The lattice parameter c and density of states near the Fermi level of 7 crystals of space group I4/mmm that contain arsenic were computed with GPAW, using RPBE, and are shown in the following table.

| crystal | c (Å) | DOS within 0.2 eV of the Fermi level (states/eV per atom) |
|---|---|---|
| BaCr2As2 | 13.668 | 0.80 |
| BaMo2As2 | 14.681 | 0.67 |
| BaCu2As2 | 11.755 | 0.49 |
| BaPd2As2 | 10.813 | 0.48 |
| SrPd2As2 | 10.469 | 0.42 |
| CaPd2As2 | 10.343 | 0.40 |
| LaPd2As2 | 10.634 | 0.35 |

No crystal in the table exceeds the density of states near the Fermi level of BaCr2As2, which is 0.80 states/eV per atom, and none falls below that of LaPd2As2, which is 0.35 states/eV per atom. On the whole, a larger lattice parameter c goes together with a higher density of states near the Fermi level in this table.

Compare BaMo2As2 with BaCr2As2. The lattice parameter c of BaMo2As2 is larger (14.681 Å against 13.668 Å), while its density of states near the Fermi level is lower (0.67 states/eV per atom against 0.80 states/eV per atom), contrary to the tendency. Averaged over the 4 crystals that contain palladium, the density of states near the Fermi level is 0.41 states/eV per atom. The remaining crystals give a mean of 0.65 states/eV per atom.